# Computed minimum optical phonon frequency, band gap and maximum zone-centre phonon frequency without LO shift for crystals that contain tellurium

Using PW91 in VASP, we calculated the minimum optical phonon frequency, band gap and maximum zone-centre phonon frequency without LO shift of 8 crystals that contain tellurium, and the results are collected in the table below.

| crystal | structure | min. optical phonon at Γ (cm⁻¹) | band gap (eV) | max. phonon at Γ, no LO shift (cm⁻¹) |
|---|---|---|---|---|
| Na2Te | antifluorite | 133 | 2.05 | 157.5 |
| ZnCdTe2 | P-4m2 | 41 | 0.71 | 160.4 |
| SrLi3GaTe4 | P-43m | 45 | 0.71 | 358.4 |
| MgCdTeS | P3m1 | 41 | 0.64 | 333.3 |
| Pb3TeSe2 | P-3m1 | 36 | 0.53 | 138.3 |
| Li3GaPbTe4 | P-43m | 26 | 0.51 | 309.6 |
| LiInTe2 | P3m1 | 29 | 0.00 | 335.3 |
| HgCdTe2 | P-4m2 | 24 | 0.00 | 135.6 |

A higher minimum optical phonon frequency tends to go with a larger band gap in this table. One pair that breaks the pattern is LiInTe2 and Li3GaPbTe4. Although LiInTe2 has a higher minimum optical phonon frequency (29 cm⁻¹, compared with 26 cm⁻¹ for Li3GaPbTe4), its band gap is smaller (0.00 eV, compared with 0.51 eV).